The volumes per atom of 11 crystals that contain aluminium were calculated with MACE-MPA-0 in MACE and are gathered in the table that follows. Unlike the other columns, the mean atomic mass needs no calculation. The formula gives it.

| crystal | structure | volume per atom (Å³) | mean atomic mass (u) |
|---|---|---|---|
| Al3InN4 | Pmmm | 9.7 | 31.5 |
| Al6Co5Pd | C2/m | 12.1 | 46.9 |
| Ti2NbAl5Co4 | Pm | 13.7 | 46.6 |
| AlBAs2 | P-3m1 | 15.7 | 46.9 |
| TiAl | C2/m | 16.2 | 37.4 |
| AlAg | Pmmn | 16.8 | 67.4 |
| Rb2Al2As2O7 | Imm2 | 18.7 | 37.4 |
| AlGa2InAs4 | P3m1 | 25.1 | 72.6 |
| AlIn2As3 | Cc | 27.4 | 80.2 |
| Al2GaSb3 | Imm2 | 29.9 | 81.5 |
| Al2In3Sb3As2 | Imm2 | 30.7 | 91.4 |

For Al2In3Sb3As2 the volume per atom is 30.7 Å³. No crystal in the table goes above that. For Al3InN4 it is 9.7 Å³, and none goes below. There is a trend here. As the mean atomic mass goes up, the volume per atom tends to go up too. Expect some exceptions. The trend does not hold for every pair. Compare Al6Co5Pd with TiAl. The mean atomic mass of Al6Co5Pd is 46.9 u, that of TiAl is 37.4 u. But the volume per atom of Al6Co5Pd is smaller, at 12.1 Å³ against 16.2 Å³. In this table, 5 crystals contain arsenic. Their mean volume per atom is 23.5 Å³. The remaining crystals average 16.4 Å³.